### Data for crystals of space group Imm2: calculated mean nearest-neighbour distance, shear modulus and transverse speed of sound

We calculated the mean nearest-neighbour distance, shear modulus and transverse speed of sound of 8 crystals of space group Imm2 with MACE-MPA-0. The calculations were run in MACE 0.3.16, and the results are collected in the table below.

```
crystal      mean nearest-neighbour distance (Å)  shear modulus (GPa)  transverse speed of sound (km/s)
TiV2W3N6                                    2.12                157.6                               3.7
ZrHfTi2NbN5                                 2.17                119.4                               3.9
Ta3WN4                                      2.19                126.1                               2.9
Al3AsP2                                     2.39                 42.4                               3.9
MnFeCo2                                     2.45                 56.5                               2.6
HfPtSe2S2                                   2.49                 15.3                               1.5
Al2GaSb2As                                  2.55                 27.0                               2.5
Pd3Rh5Mo                                    2.69                101.9                               3.0
```

Broadly, the mean nearest-neighbour distance moves against the shear modulus: a higher shear modulus mostly goes with a smaller mean nearest-neighbour distance. One exception is Pd3Rh5Mo. Its shear modulus is higher than that of Al3AsP2 (101.9 GPa against 42.4 GPa), yet its mean nearest-neighbour distance is larger (2.69 Å against 2.39 Å). The shear modulus ranges from 15.3 GPa for HfPtSe2S2 to 157.6 GPa for TiV2W3N6. Of the crystals listed, 3 contain nitrogen. Their mean shear modulus is 134.4 GPa, while that of the others is 48.6 GPa.